We report the work function and density of states near the Fermi level of 16 films with (001) faces. The values were obtained from r2SCAN calculations in GPAW 26.7.0. All structures were first relaxed with PBEsol, a method other than the one used here.

```json
[
  {"crystal": "YBi(001)", "crystal structure": "rock salt", "film": "18.7 Å", "work function (eV)": 4.05, "DOS within 0.2 eV of the Fermi level (states/eV per atom)": 0.1},
  {"crystal": "NbGe2(001)", "crystal structure": "I4/mmm", "film": "17.0 Å", "work function (eV)": 4.22, "DOS within 0.2 eV of the Fermi level (states/eV per atom)": 0.3},
  {"crystal": "AlPt(001)", "crystal structure": "P2_13", "film": "9.7 Å", "work function (eV)": 4.52, "DOS within 0.2 eV of the Fermi level (states/eV per atom)": 0.3},
  {"crystal": "Co(001)", "crystal structure": "–", "film": "10 Å, Co at the surface", "work function (eV)": 4.42, "DOS within 0.2 eV of the Fermi level (states/eV per atom)": 0.7},
  {"crystal": "TiB(001)", "crystal structure": "Pnma", "film": "9.1 Å", "work function (eV)": 3.72, "DOS within 0.2 eV of the Fermi level (states/eV per atom)": 0.6},
  {"crystal": "TaC(001)", "crystal structure": "rock salt", "film": "13.3 Å", "work function (eV)": 3.51, "DOS within 0.2 eV of the Fermi level (states/eV per atom)": 0.3},
  {"crystal": "HfN(001)", "crystal structure": "rock salt", "film": "13.6 Å", "work function (eV)": 2.11, "DOS within 0.2 eV of the Fermi level (states/eV per atom)": 0.3},
  {"crystal": "Zr2Ag(001)", "crystal structure": "I4/mmm", "film": "6.0 Å", "work function (eV)": 3.70, "DOS within 0.2 eV of the Fermi level (states/eV per atom)": 1.6},
  {"crystal": "Si(001)", "crystal structure": "I4_1/amd", "film": "22.4 Å", "work function (eV)": 4.43, "DOS within 0.2 eV of the Fermi level (states/eV per atom)": 0.3},
  {"crystal": "HfTi2C3(001)", "crystal structure": "–", "film": "13 Å, Hf at the surface", "work function (eV)": 4.09, "DOS within 0.2 eV of the Fermi level (states/eV per atom)": 0.2},
  {"crystal": "WSiAs(001)", "crystal structure": "–", "film": "8 Å, As at the surface", "work function (eV)": 4.95, "DOS within 0.2 eV of the Fermi level (states/eV per atom)": 0.7},
  {"crystal": "MoSi(001)", "crystal structure": "P2_13", "film": "7.3 Å", "work function (eV)": 4.18, "DOS within 0.2 eV of the Fermi level (states/eV per atom)": 0.7},
  {"crystal": "Li(001)", "crystal structure": "fcc", "film": "12.9 Å", "work function (eV)": 3.19, "DOS within 0.2 eV of the Fermi level (states/eV per atom)": 0.5},
  {"crystal": "TiN(001)", "crystal structure": "rock salt", "film": "16.8 Å", "work function (eV)": 2.75, "DOS within 0.2 eV of the Fermi level (states/eV per atom)": 0.4},
  {"crystal": "W2Mo5(001)", "crystal structure": "C2/m", "film": "10.3 Å", "work function (eV)": 3.93, "DOS within 0.2 eV of the Fermi level (states/eV per atom)": 0.8},
  {"crystal": "GaRu2Bi(001)", "crystal structure": "P2_1", "film": "15.2 Å", "work function (eV)": 4.29, "DOS within 0.2 eV of the Fermi level (states/eV per atom)": 0.8}
]
```

- The work function is largest for WSiAs(001) and smallest for HfN(001).
- We find no clear link between the density of states near the Fermi level and the work function in this set.
- The mean work function is 4.52 eV among the 3 crystals that contain silicon and 3.73 eV among the others.